The table below lists density of states near the Fermi level, mean nearest-neighbour distance and surface energy for 14 films that contain tungsten. All values were calculated with PBEsol in the unnamed code.

| crystal | crystal structure | film | DOS within 0.2 eV of the Fermi level (states/eV per atom) | mean nearest-neighbour distance (Å) | surface energy (J/m²) |
|---|---|---|---|---|---|
| Rh2WO6(001) | P4_2/mnm | 13.5 Å | 0.49 | 1.9221 | 1.59 |
| ScWO4(010) | Cmmm | 3.5 Å | 0.64 | 1.9689 | 0.94 |
| YWO4(010) | Cmmm | 3.4 Å | 0.58 | 2.0249 | 1.01 |
| VWN2(100) | Imm2 | 7.0 Å | 0.53 | 2.0350 | 2.98 |
| WMoN2(110) | Pmm2 | 9.1 Å | 0.66 | 2.0918 | 2.04 |
| TiWPC(11-20) | R3m | 7.8 Å | 0.59 | 2.1627 | 2.39 |
| CoW(11-20) | WC type | 6.7 Å | 1.46 | 2.4663 | 3.14 |
| W6Mo(110) | C2/m | 4.3 Å | 0.96 | 2.4930 | 3.63 |
| MnW(010) | Cmm2 | 8.5 Å | 1.10 | 2.5031 | 3.14 |
| VW3Si6Ge2(100) | C2/m | 11.8 Å | 0.58 | 2.5467 | 2.38 |
| W2MoSi6(100) | C2/m | 11.7 Å | 0.44 | 2.5476 | 2.77 |
| TaW2Si6(100) | C2/m | 7.9 Å | 0.56 | 2.5491 | 2.53 |
| W3Mo(010) | Cmmm | 8.9 Å | 0.70 | 2.6635 | 3.44 |
| Ta3WMo2(101) | P4/mmm | 9.1 Å | 0.85 | 2.6771 | 3.47 |

Among these crystals, W6Mo(110) has the highest surface energy (3.63 J/m²) and ScWO4(010) the lowest (0.94 J/m²). Crystals with a larger mean nearest-neighbour distance tend to have a higher surface energy as well. An exception appears for VW3Si6Ge2(100) and VWN2(100), where VW3Si6Ge2(100) has the larger mean nearest-neighbour distance (2.5467 Å against 2.0350 Å) but a lower surface energy (2.38 J/m² against 2.98 J/m²). The 3 crystals that contain oxygen have a mean surface energy of 1.18 J/m², compared with 2.90 J/m² for the rest. A similar mean nearest-neighbour distance does not mean a similar surface energy: YWO4(010) and VWN2(100) have 2.0249 Å and 2.0350 Å, but 1.01 J/m² and 2.98 J/m².